**Point defects in crystals that contain nitrogen: change in volume per atom and distance to the site's neighbours**

13 point defects in crystals that contain nitrogen were calculated with PBEsol in VASP 6.6.1. The table gives their change in volume per atom and distance to the site's neighbours.

```
crystal      crystal structure                                                               defect  change in volume (%)  mean distance to neighbours (Å)
ScAl2GaN4                   Pm                                           Si-doped, cell of 32 atoms                  −0.4                           1.7841
SrN2                    I4/mmm                                            O-doped, cell of 24 atoms                  −0.1                           1.4287
Ga2InN3                   P3m1                                           Zn-doped, cell of 36 atoms                   0.2                           2.0513
Sc3InN4                  Pm-3m                                                              6.25% C                   0.5                           2.2766
Si2GeN4                    R3m                                            C-doped, cell of 28 atoms                   1.0                           1.9335
Al3Ga2In3N8                 Pm                                                              12.5% C                   1.8                           2.0464
MgGeN2                     R3m                                            O-doped, cell of 28 atoms                   2.0                           2.1081
GaInN2                   I-42d                                           Cd-doped, cell of 32 atoms                   2.2                           2.1921
AlGa2N3                   P3m1  S-doped, +4.5% biaxial strain in the (0001) plane, cell of 24 atoms                   2.4                           2.3063
Zr3N2                     R-3c                                                             8.33% Pb                   2.8                           2.6358
Hf3CN2                  P6_322                                                             8.33% Se                   3.4                           2.4762
Sc4InN5                   R-3m                                                             6.67% Si                   4.4                           2.4805
Al2GaN3                 Cmc2_1                                           Pb-doped, cell of 24 atoms                   5.0                           2.2230
```

Of all entries, Zr3N2 with 8.33% Pb reaches the largest distance to the site's neighbours (2.6358 Å), while O-doped SrN2 has the smallest (1.4287 Å). As a rule, the entries with larger changes in volume per atom also show larger distances to the site's neighbours.

O-doped MgGeN2 and Sc3InN4 with 6.25% C go against this: O-doped MgGeN2 has the larger change in volume per atom (2.0 % against 0.5 %), yet its distance to the site's neighbours is smaller, 2.1081 Å against 2.2766 Å. Another case is Pb-doped Al2GaN3 against Zr3N2 with 8.33% Pb. The change in volume per atom is 5.0 % for Pb-doped Al2GaN3 and 2.8 % for Zr3N2 with 8.33% Pb, so Pb-doped Al2GaN3 has the larger change in volume per atom. Its distance to the site's neighbours, however, is smaller, at 2.2230 Å compared with 2.6358 Å for Zr3N2 with 8.33% Pb.